Net spin moment per atom and formation energy of crystals of four elements

This table holds calculated values of net spin moment per atom and formation energy for 7 crystals of four elements. The calculations used PBEsol and were run in VASP. No calculation was needed for the mean atomic mass, which follows from the formula.

| crystal | structure | net moment per atom (μB) | mean atomic mass (u) | formation energy (eV/atom) |
|---|---|---|---|---|
| MnFeCo3Pd3 | Amm2 | 1.532 | 76 | 0.033 |
| TiMnCo4Sn2 | P4/nmm | 0.875 | 72 | -0.273 |
| MnCoB2P2 | Pm | 0.116 | 33 | -0.158 |
| Tl4MoPbCl12 | R-3m | 0.093 | 86 | -0.924 |
| CdCu3Sn2O8 | Imm2 | 0.073 | 48 | -1.104 |
| Hf2NbVN4 | C2/m | 0.047 | 70 | -1.579 |
| NbVSe2O2 | Cmmm | 0.000 | 56 | -1.500 |

The table shows a tendency for the net spin moment per atom to rise along with the formation energy. An exception appears between MnCoB2P2 (formation energy -0.158 eV/atom, net spin moment per atom 0.116 μB) and TiMnCo4Sn2 (formation energy -0.273 eV/atom, net spin moment per atom 0.875 μB). The formation energy is higher for MnCoB2P2, but its net spin moment per atom is smaller. The mean net spin moment per atom is 0.841 μB for the 3 crystals that contain cobalt and 0.053 μB for the remaining ones. Of all entries, MnFeCo3Pd3 has the largest net spin moment per atom, 1.532 μB, and NbVSe2O2 the smallest, 0.000 μB.

A calculation of this kind does not establish that a crystal can be made. Several of the crystals listed exist only on paper.